This table gathers calculated values of work function and density of states near the Fermi level for 7 films with (001) faces that contain silicon. The calculations used revPBE and were run in SIESTA. All structures had been relaxed with PBE before these calculations.

```
crystal        crystal structure                     film  work function (eV)  DOS within 0.2 eV of the Fermi level (states/eV per atom)
TiVSi4(001)                 P2/c                    6.1 Å                4.06                                                       0.61
CoNiSi2(001)                P2_1                   13.4 Å                4.50                                                       0.50
TaVWSi6(001)                   –   13 Å, V at the surface                4.10                                                       0.55
NiSi(001)                   Pnma                   11.2 Å                4.23                                                       0.41
HfTaWSi6(001)                  –  13 Å, Hf at the surface                3.06                                                       0.42
Ta2WSi6(001)                   –  13 Å, Ta at the surface                3.87                                                       0.57
TaNbWSi6(001)                  –  13 Å, Nb at the surface                3.73                                                       0.53
```

Among these crystals, TiVSi4(001) has the highest density of states near the Fermi level (0.61 states/eV per atom) and NiSi(001) the lowest (0.41 states/eV per atom). Across these crystals, the work function gives little guide to the density of states near the Fermi level.